The Fermi velocity and Drude plasma energy of crystals of space group I4/mmm

For this comparison I took 10 crystals of space group I4/mmm and calculated their Fermi velocity and Drude plasma energy with PBEsol, using the unnamed code.

\begin{tabular}{lrr}
\hline
crystal & mean Fermi velocity (×10⁵ m/s) & Drude plasma energy (eV) \\
\hline
Ti2Mo & 2.633 & 5.111 \\
InAu2 & 11.239 & 8.198 \\
Hf2Mo & 3.247 & 5.337 \\
Au2Pd & 9.187 & 6.739 \\
AlCuPt2 & 9.466 & 6.805 \\
AlCuPd2 & 9.973 & 6.942 \\
AgAu2 & 11.865 & 8.384 \\
In & 16.077 & 10.564 \\
Nb2Mo & 5.631 & 7.803 \\
V2Mo & 4.148 & 7.243 \\
\hline
\end{tabular}

In has the highest Fermi velocity here (16.077 ×10⁵ m/s), while Ti2Mo sits at the other end with 2.633 ×10⁵ m/s. The Drude plasma energy and the Fermi velocity largely move in step: the higher the one, the higher the other, as a rule. Nb2Mo and AlCuPt2 break the pattern. With 7.803 eV, Nb2Mo has the higher Drude plasma energy (against 6.805 eV for AlCuPt2), while its Fermi velocity of 5.631 ×10⁵ m/s is lower than the 9.466 ×10⁵ m/s of AlCuPt2. If I separate the 4 crystals that contain molybdenum from the others, their mean Fermi velocity comes to 3.915 ×10⁵ m/s, compared with 11.301 ×10⁵ m/s.